## Crystals of space group P1 and their density and volume per atom

Below you'll find 16 crystals of space group P1 with their density and volume per atom. These are calculated values. The method was PET-OMat-S+D3(BJ), run in UPET.

```
crystal         density (g/cm³)  volume per atom (Å³)
Ta3NbO10                   7.76                  12.2
TaNbBr5Cl3                 4.70                  27.6
Cd2GeSnP4                  4.70                  23.8
TaNbSb2                   10.33                  20.8
In2Sb2Te5S                 6.41                  29.6
YTaBr7Cl                   4.47                  32.1
Si6Ge3Sn3N16               4.64                  12.3
ZrHfS4                     5.08                  21.7
Si2GeSn3C4                 5.84                  15.2
HfSiCO6                    4.86                  12.0
Hf3Si6Ge3N16               5.52                  12.3
YAlIn2N4                   5.66                  14.7
In12BiSb2As3P6             5.39                  28.8
Zr3Si6Ge3N16               4.24                  12.4
Al7Sb3As3P                 3.87                  24.8
Ga7Sb3As3P                 5.29                  24.8
```

- There is no clear link between volume per atom and density among these crystals.
- Density is the mean atomic mass divided by the volume per atom. With the mass in u and the volume in Å³, multiplying by 1.6605 gives g/cm³.
- The mean density is 7.60 g/cm³ for the 3 crystals that contain niobium. It is 5.07 g/cm³ for all others.
- Similar volume per atom doesn't mean similar density here. Ta3NbO10 and Si6Ge3Sn3N16 have 12.2 Å³ and 12.3 Å³ for the first, and 7.76 g/cm³ and 4.64 g/cm³ for the second.